I ran PBE calculations in Quantum ESPRESSO for 12 crystals that contain gallium, and the table collects the resulting formation energy, band gap and effective electron mass. The mean atomic mass is not a result of the calculations. I read it off the formula.

<table>
<tr><th>crystal</th><th>structure</th><th>mean atomic mass (u)</th><th>formation energy (eV/atom)</th><th>band gap (eV)</th><th>electron mass (mₑ)</th></tr>
<tr><td>Lu3GaO6</td><td>R3</td><td>69.06</td><td>-3.1504</td><td>4.00</td><td>0.39</td></tr>
<tr><td>LaYGa2O6</td><td>R32</td><td>46.33</td><td>-2.6146</td><td>3.54</td><td>0.49</td></tr>
<tr><td>Al2Ga2SiO8</td><td>C2/m</td><td>26.88</td><td>-2.4394</td><td>3.20</td><td>0.37</td></tr>
<tr><td>GaBO3</td><td>R-3c</td><td>25.71</td><td>-2.0988</td><td>3.82</td><td>0.54</td></tr>
<tr><td>YGaH2O4</td><td>Pm</td><td>28.08</td><td>-1.9935</td><td>3.16</td><td>0.39</td></tr>
<tr><td>GaCuW2O8</td><td>P2</td><td>52.41</td><td>-1.7951</td><td>0.54</td><td>1.63</td></tr>
<tr><td>Sc8AlGaN10</td><td>P-1</td><td>29.82</td><td>-1.6093</td><td>0.38</td><td>0.29</td></tr>
<tr><td>Y2Sc2GaN5</td><td>R3m</td><td>40.75</td><td>-1.3820</td><td>0.44</td><td>0.29</td></tr>
<tr><td>Sc2Al2GaInN6</td><td>Amm2</td><td>34.37</td><td>-0.8675</td><td>0.78</td><td>0.32</td></tr>
<tr><td>YScGa4N6</td><td>Cm</td><td>41.40</td><td>-0.8071</td><td>2.56</td><td>0.42</td></tr>
<tr><td>GaInCdSe4</td><td>I-4</td><td>87.55</td><td>-0.6006</td><td>1.10</td><td>0.12</td></tr>
<tr><td>GaAlSb2</td><td>Pmn2_1</td><td>85.06</td><td>-0.1656</td><td>0.46</td><td>0.03</td></tr>
</table>

- The largest band gap in the table belongs to Lu3GaO6, at 4.00 eV, and the smallest to Sc8AlGaN10, at 0.38 eV.
- As a rule of thumb, the band gap and the formation energy pull in opposite directions here: where the band gap is larger, the formation energy tends to be lower.
- The rule does not hold for GaInCdSe4 compared with Sc8AlGaN10. Its band gap is larger (1.10 eV versus 0.38 eV), but its formation energy is higher (-0.6006 eV/atom versus -1.6093 eV/atom).
- I found another exception in YScGa4N6 and GaCuW2O8. Although YScGa4N6 has the larger band gap of the two, 2.56 eV versus 0.54 eV, its formation energy is higher: -0.8071 eV/atom against -1.7951 eV/atom for GaCuW2O8.
- The 6 crystals that contain oxygen have a mean band gap of 3.04 eV, the others one of 0.95 eV.